# Data for crystals of space group R3c: net spin moment per atom, lattice parameter c and density of states near the Fermi level

The table below lists the net spin moment per atom, lattice parameter c and density of states near the Fermi level of 6 crystals of space group R3c, as calculated with LDA in the unnamed plane-wave code.

```
crystal  net moment per atom (μB)   c (Å)  DOS within 0.2 eV of the Fermi level (states/eV per atom)
YTiO3                        0.19  13.547                                                      0.428
TiGaO3                       0.20  13.477                                                      0.545
TiAlO3                       0.20  13.200                                                      0.496
TiVO3                        0.24  13.885                                                      0.540
VAlO3                        0.40  13.200                                                      0.693
BiFeO3                       0.53  13.063                                                      0.663
```

A larger net spin moment per atom tends to go with a higher density of states near the Fermi level in this table. This does not hold for TiVO3 and TiGaO3. The net spin moment per atom of TiVO3 is larger (0.24 μB against 0.20 μB), but its density of states near the Fermi level is lower (0.540 states/eV per atom against 0.545 states/eV per atom). The density of states near the Fermi level ranges from 0.428 states/eV per atom for YTiO3 to 0.693 states/eV per atom for VAlO3.